Computed transverse speed of sound, heat capacity at 300 K and Young's modulus of crystals that contain aluminium

In UPET, we ran PET-OMAD-S calculations on 14 crystals that contain aluminium. The table holds the resulting transverse speed of sound, heat capacity at 300 K and Young's modulus. The mean atomic mass in the table is not a result of the calculations. It follows directly from the chemical formula.

| crystal | transverse speed of sound (km/s) | isobaric heat capacity at 300 K (J/(K·mol of atoms)) | Young's modulus (GPa) | mean atomic mass (u) |
|---|---|---|---|---|
| AlIn4Sb5 (I-4m2) | 1.96 | 23.9 | 54 | 110 |
| Al4CoRu3 (Im-3m) | 3.77 | 22.3 | 276 | 59 |
| GaAl3As4 (P-4m2) | 2.99 | 22.5 | 93 | 56 |
| ScAl2In (P4/mmm) | 3.14 | 23.8 | 118 | 53 |
| Al2Mo (P4/mmm) | 3.48 | 22.2 | 139 | 50 |
| AlAgS2 (I-42d) | 2.16 | 22.0 | 51 | 50 |
| TiAlCu (I4mm) | 3.29 | 23.2 | 151 | 46 |
| Al3InP4 (R3m) | 3.50 | 21.3 | 97 | 40 |
| SrAl4 (I4/mmm) | 2.12 | 23.5 | 37 | 39 |
| TiAl3 (Cmmm) | 4.03 | 22.4 | 139 | 32 |
| Al3InN4 (Pm) | 4.55 | 16.7 | 238 | 31 |
| Al2S3 (Cc) | 3.37 | 21.2 | 64 | 30 |
| Sc2AlN3 (I4/mmm) | 6.24 | 18.9 | 393 | 26 |
| AlPO4 (I-4) | 3.23 | 15.6 | 48 | 20 |

As a tendency, a crystal with a higher mean atomic mass also has a higher heat capacity at 300 K. One exception is Al4CoRu3, whose mean atomic mass of 59 u is higher than the 39 u of SrAl4, whilst its heat capacity at 300 K, 22.3 J/(K·mol of atoms), is lower than 23.5 J/(K·mol of atoms). The highest heat capacity at 300 K in the table belongs to AlIn4Sb5 and the lowest heat capacity at 300 K to AlPO4.